The table lists the maximum zone-centre phonon frequency without LO shift, minimum optical phonon frequency and volume per atom of 6 crystals of space group P-4m2, calculated with r2SCAN+rVV10 in VASP 6.6.1.

```
crystal  max. phonon at Γ, no LO shift (cm⁻¹)  min. optical phonon at Γ (cm⁻¹)  volume per atom (Å³)
TiSiC2                                    778                              278                 11.70
AlBiSb2                                   287                               37                 35.59
HfSiC2                                    775                              226                 12.99
InAlSb2                                   315                               50                 31.89
InAgSe2                                   211                               21                 27.61
SiGeSn2                                   347                               61                 27.79
```

With 35.59 Å³, AlBiSb2 has the largest volume per atom of all, while the volume per atom of TiSiC2, 11.70 Å³, is the smallest in the table. In most cases, where the maximum zone-centre phonon frequency without LO shift is higher, the volume per atom is smaller.

InAlSb2 and InAgSe2 go against this tendency: InAlSb2 has the higher maximum zone-centre phonon frequency without LO shift of the two (315 cm⁻¹ against 211 cm⁻¹), yet its volume per atom, 31.89 Å³, is larger than that of InAgSe2, 27.61 Å³. The mean volume per atom is 17.49 Å³ for the 3 crystals that contain silicon and 31.70 Å³ for the others.